## On the change in volume per atom and distance to the site's neighbours of germanium-doped crystals that contain oxygen

Using UPET with PET-OMat-S, the change in volume per atom and distance to the site's neighbours were computed for 19 germanium-doped crystals that contain oxygen. The table below summarises the results.

\begin{tabular}{lrrrr}
\hline
crystal & crystal structure & defect & change in volume (\%) & mean distance to neighbours (Å) \\
\hline
SnO2 & P4\_2/mnm & Ge-doped, cell of 24 atoms & -2.8 & 1.967 \\
Cd2SnO4 & Pbam & Ge-doped, cell of 28 atoms & -2.3 & 1.982 \\
Ba2SnO4 & I4/mmm & Ge-doped, cell of 35 atoms & -2.0 & 1.984 \\
AlInO3 & R32 & Ge-doped, cell of 40 atoms & -1.5 & 1.998 \\
HfSi2SnO8 & I-4m2 & Ge-doped, cell of 48 atoms & -1.2 & 2.191 \\
Ba2TaRuO6 & Fm-3m & Ge-doped, cell of 40 atoms & -1.2 & 1.973 \\
NaGaSi2O6 & C2/c & Ge-doped, cell of 40 atoms & -0.6 & 1.959 \\
InBiO3 & R3c & Ge-doped, cell of 40 atoms & -0.1 & 2.325 \\
Al2O3 & R-3c & Ge-doped, cell of 40 atoms & 0.0 & 1.944 \\
BaNi2As2O8 & R-3 & Ge-doped, cell of 52 atoms & 0.3 & 1.784 \\
CaTaAlO5 & C2/c & Ge-doped, cell of 32 atoms & 0.5 & 1.782 \\
MgSiO3 & C2/c & Ge-doped, cell of 60 atoms & 0.6 & 1.778 \\
BaTiAl2O6 & R-3 & Ge-doped, cell of 40 atoms & 0.9 & 1.945 \\
Ba3BPO3 & P6\_3/mmc & Ge-doped, cell of 48 atoms & 0.9 & 3.543 \\
ZrHfSi2O8 & I-4m2 & Ge-doped, cell of 36 atoms & 1.3 & 1.745 \\
Na2ScPCO7 & P2\_1/m & Ge-doped, cell of 48 atoms & 1.4 & 1.765 \\
ScBO3 & R-3c & Ge-doped, cell of 40 atoms & 1.4 & 1.780 \\
Ni2SiO4 & spinel & Ge-doped, cell of 28 atoms & 1.8 & 1.794 \\
AlBO3 & R-3c & Ge-doped, cell of 40 atoms & 2.0 & 1.748 \\
\hline
\end{tabular}

Of the crystals in the table, Ge-doped Ba3BPO3 had the largest distance to the site's neighbours, at 3.543 Å, and Ge-doped ZrHfSi2O8 the smallest, at 1.745 Å. Crystals with a larger change in volume per atom tended to have a smaller distance to the site's neighbours. This tendency did not hold for Ge-doped Ba3BPO3 and Ge-doped SnO2. Although Ge-doped Ba3BPO3 had the larger change in volume per atom (0.9 % against -2.8 %), its distance to the site's neighbours of 3.543 Å was larger than the 1.967 Å of Ge-doped SnO2. A mean distance to the site's neighbours of 2.357 Å was found for the 3 crystals that contain boron, against 1.932 Å for the rest.